This page collects 8 point defects in crystals that contain nitrogen together with their density of states near the Fermi level and defect formation energy, which we calculated with PBE using GPAW 26.7.0.

| crystal | crystal structure | defect | DOS within 0.4 eV of the Fermi level (states/eV per atom) | defect formation energy (eV) |
|---|---|---|---|---|
| AlB4PN4 | R3m | P vacancy, cell of 39 atoms | 0.058 | 1.712 |
| Al3As3N8 | Pm | As interstitial, cell of 29 atoms | 0.076 | 0.732 |
| ZrHfCN | P4/mmm | H interstitial, cell of 33 atoms | 0.244 | 1.481 |
| NbWCN | Pmm2 | W vacancy, cell of 31 atoms | 0.284 | 3.798 |
| HfTiN2 | Cm | Ti vacancy (site 1 of 3), cell of 23 atoms | 0.320 | 2.459 |
| Cu2NF | P-4m2 | F vacancy, cell of 31 atoms | 0.376 | 3.210 |
| Ta2Mo2CN3 | P3m1 | N vacancy (site 2 of 3), cell of 31 atoms | 0.396 | 3.006 |
| MoN | P6_3mc | O interstitial, cell of 33 atoms | 0.429 | 4.193 |

There is a general tendency for the defect formation energy to be higher in crystals whose density of states near the Fermi level is higher, with some exceptions. The N vacancy in Ta2Mo2CN3 and the W vacancy in NbWCN break the pattern: the N vacancy in Ta2Mo2CN3 has the higher density of states near the Fermi level of the two (0.396 states/eV per atom versus 0.284 states/eV per atom), and still its defect formation energy (3.006 eV) is lower than that of the W vacancy in NbWCN (3.798 eV). The highest density of states near the Fermi level in the table belongs to the O interstitial in MoN (0.429 states/eV per atom), and the lowest to the P vacancy in AlB4PN4 (0.058 states/eV per atom). All defects here are neutral, and the energies are given for atoms exchanged with the pure elements.